**Tabulated band gap, electron affinity, ionisation energy and surface energy of films that contain indium**

For 17 films that contain indium, the band gap, electron affinity, ionisation energy and surface energy were calculated with r2SCAN in GPAW. The results are given in the following table.

| crystal | crystal structure | film | band gap (eV) | electron affinity (eV) | ionisation energy (eV) | surface energy (J/m²) |
|---|---|---|---|---|---|---|
| InBiTe2(11-20) | R-3m | 9.0 Å | 0.4 | 3.884 | 4.25 | 0.3 |
| InN(110) | zinc blende | 16.1 Å | 0.4 | 4.907 | 5.29 | 1.5 |
| Al2InSb2As(010) | Cm | 6.6 Å | 0.5 | 4.692 | 5.14 | 0.6 |
| AlIn2As3(100) | I-4m2 | 6.3 Å | 0.6 | 4.610 | 5.23 | 0.7 |
| InAs(110) | zinc blende | 17.2 Å | 0.7 | 4.367 | 5.08 | 0.6 |
| AlInAsP(100) | Pmn2_1 | 6.1 Å | 1.0 | 4.662 | 5.63 | 0.8 |
| InSb(110) | zinc blende | 9.4 Å | 1.0 | 3.804 | 4.80 | 0.4 |
| GaInAs2(11-20) | R3m | 10.4 Å | 1.1 | 4.029 | 5.14 | 0.6 |
| In2AsP(11-20) | R3m | 8.5 Å | 1.4 | 3.921 | 5.30 | 0.6 |
| Ga2InAs3(010) | Cmc2_1 | 7.1 Å | 1.4 | 3.797 | 5.20 | 0.6 |
| Sc3InN4(100) | I4/mmm | 4.5 Å | 1.7 | 2.385 | 4.05 | 1.2 |
| In3SbAsP(010) | Cm | 4.4 Å | 1.8 | 3.527 | 5.30 | 0.4 |
| Al2InP3(100) | Imm2 | 7.9 Å | 1.8 | 4.058 | 5.87 | 0.9 |
| AlIn2SbAs2(11-20) | P3m1 | 4.3 Å | 1.8 | 3.594 | 5.42 | 0.4 |
| In3AsP2(11-20) | P3m1 | 4.2 Å | 2.0 | 3.505 | 5.51 | 0.5 |
| Al2InPN2(11-20) | P3m1 | 3.5 Å | 2.3 | 3.565 | 5.91 | 0.7 |
| InI(010) | Cmcm | 6.2 Å | 2.5 | 2.527 | 5.03 | 0.1 |

The data indicate that band gap and electron affinity tend to move in opposite directions. A larger band gap is mostly accompanied by a smaller electron affinity. One exception is AlInAsP(100), compared with InBiTe2(11-20). Although the band gap of AlInAsP(100) is larger (1.0 eV against 0.4 eV), its electron affinity (4.662 eV) is larger than that of InBiTe2(11-20) (3.884 eV).